We use UPET 0.3.1 with PET-MAD-S 1.6 to calculate the Young's modulus and volume per atom of 11 crystals of four elements. The table shows the results.

```
crystal     structure  Young's modulus (GPa)  volume per atom (Å³)
CsSrBr2Cl          Pm                  21.87                 40.52
MgZnHgTe3        C222                  42.55                 32.43
In4Sb2AsP        P222                  59.82                 30.80
Pb4TeSe2S        C2/m                  57.77                 30.17
Al4Sb2AsP          Cm                  87.84                 25.34
Zn6Te3SeS2       P31m                  69.35                 24.50
Al2GaInSe6      P-3m1                  43.20                 24.39
Al4Ga3As6P         Cm                 102.41                 22.50
Na2LiAs3S6       P2/m                  92.61                 18.19
NaScNCl           R3m                 117.20                 15.93
Ta2W3MoN6        Amm2                 337.12                 10.34
```

At 337.12 GPa, the Young's modulus of Ta2W3MoN6 is the highest Young's modulus in the table. The lowest Young's modulus belongs to CsSrBr2Cl, with 21.87 GPa. Crystals with a higher Young's modulus tend to have a smaller volume per atom. The trend breaks for In4Sb2AsP and Al2GaInSe6. Although the Young's modulus of In4Sb2AsP is higher (59.82 GPa, compared with 43.20 GPa for Al2GaInSe6), the volume per atom of In4Sb2AsP is larger (30.80 Å³, compared with 24.39 Å³).